Calculated volume per atom, elastic constant C13 and bulk modulus for crystals of space group P4/mmm

The table lists the volume per atom, elastic constant C13 and bulk modulus of 14 crystals of space group P4/mmm, calculated with PET-OMat-S in UPET 0.3.1.

| crystal | volume per atom (Å³) | C13 (GPa) | bulk modulus (GPa) |
|---|---|---|---|
| TaWCN | 10.739 | 180.15 | 325.8 |
| TaVRh2 | 14.791 | 172.94 | 221.6 |
| Ti2TaRu4Mo | 15.087 | 204.59 | 220.8 |
| CoNi2Pd | 11.998 | 152.41 | 188.8 |
| La2VAlO6 | 11.756 | 111.19 | 173.6 |
| Al3Ni2Ru | 12.599 | 116.89 | 166.7 |
| Ba2TiNbO6 | 13.763 | 96.81 | 161.5 |
| Ti2SnBrN3 | 13.442 | 63.79 | 146.9 |
| Mn6SiGe | 11.966 | 116.58 | 142.8 |
| ZnFe2Co | 12.008 | 127.12 | 141.3 |
| Ti2AlMo | 16.204 | 91.80 | 130.3 |
| Cd2Cu2N | 16.282 | 48.11 | 67.6 |
| AlSnAsSe | 22.895 | 25.45 | 62.7 |
| KLaSn2Se6 | 30.028 | 28.55 | 42.9 |

Crystals with a higher elastic constant C13 mostly have a higher bulk modulus as well. The tendency fails for ZnFe2Co and La2VAlO6. Although ZnFe2Co has the higher elastic constant C13, 127.12 GPa against 111.19 GPa, its bulk modulus of 141.3 GPa is lower than the 173.6 GPa of La2VAlO6. Of the crystals listed, 3 contain tantalum. Their mean bulk modulus is 256.1 GPa, while that of the others is 129.6 GPa. TaWCN has the highest bulk modulus, 325.8 GPa, while KLaSn2Se6 has the lowest, 42.9 GPa.